Crystals that contain zirconium: maximum zone-centre phonon frequency without LO shift, mean nearest-neighbour distance and minimum optical phonon frequency

This table gives calculated values of maximum zone-centre phonon frequency without LO shift, mean nearest-neighbour distance and minimum optical phonon frequency for 19 crystals that contain zirconium. The calculations were done with SevenNet-l3i5 in SevenNet 0.13.0. The mean atomic mass in the table is not a result of the calculations. It follows directly from the chemical formula.

```
crystal	structure	max. phonon at Γ, no LO shift (cm⁻¹)	mean atomic mass (u)	mean nearest-neighbour distance (Å)	min. optical phonon at Γ (cm⁻¹)
Zr6B5C	C2/m	543.7	51.12	2.4056	157.84
ZrSO	P2_13	538.0	46.43	2.2728	116.17
ZrSe2	fluorite	155.5	83.06	2.8739	115.16
Zr4HfN5	C2/m	484.9	61.34	2.2613	108.90
Zr2HfNbN4	I-4m2	512.5	63.73	2.2584	106.65
ZrNbN2	P4/mmm	479.1	53.04	2.2605	105.79
Zr4CoPt3Si4	Pm	354.4	93.45	2.5450	80.13
Ca2ZrTiO6	Pmm2	736.5	31.52	2.0109	73.62
Zr3Hf2O10	C2/m	627.9	52.71	2.2033	71.27
ZrRh3B2	P6/mmm	574.8	70.26	2.3151	59.79
ZrTiPb2O6	Cm	679.5	64.95	2.0280	22.86
KZr2BiO6	Amm2	721.6	52.65	2.1595	-27.62
BaSr2Zr3O9	P4/mmm	752.0	48.68	2.2738	-71.21
ZrPb2O4	I4/mmm	507.7	81.37	2.1871	-110.25
ZrSiO4	I-4m2	759.6	30.55	1.8498	-116.04
Ca2ZrNbO6	I4/m	726.4	36.03	2.1444	-152.01
CaSc2ZrO6	R32	685.2	31.72	2.0532	-228.75
LiZrHfBiO6	I-4	793.3	58.16	2.1659	-261.63
CaSc2ZrO6	I-42m	747.8	31.72	2.1323	-265.80
```

The mean nearest-neighbour distance ranges from 1.8498 Å for ZrSiO4 up to 2.8739 Å for ZrSe2. As a rule, crystals with a higher maximum zone-centre phonon frequency without LO shift have a smaller mean nearest-neighbour distance, though there are exceptions. Not every pair follows this. The mean nearest-neighbour distance of BaSr2Zr3O9 (2.2738 Å) is larger than that of ZrTiPb2O6 (2.0280 Å), even though BaSr2Zr3O9 has a higher maximum zone-centre phonon frequency without LO shift, 752.0 cm⁻¹ against 679.5 cm⁻¹. Comparing Zr6B5C with ZrNbN2 gives another counter-example. Of the two, Zr6B5C has the higher maximum zone-centre phonon frequency without LO shift, 543.7 cm⁻¹ rather than 479.1 cm⁻¹, and yet the mean nearest-neighbour distance of Zr6B5C, 2.4056 Å, is larger than the 2.2605 Å found for ZrNbN2.

The phonon frequencies are given in the table, and negative entries deserve a closer look. Each one stands for an imaginary frequency, and the presence of such a frequency means the structure is not stable in this form.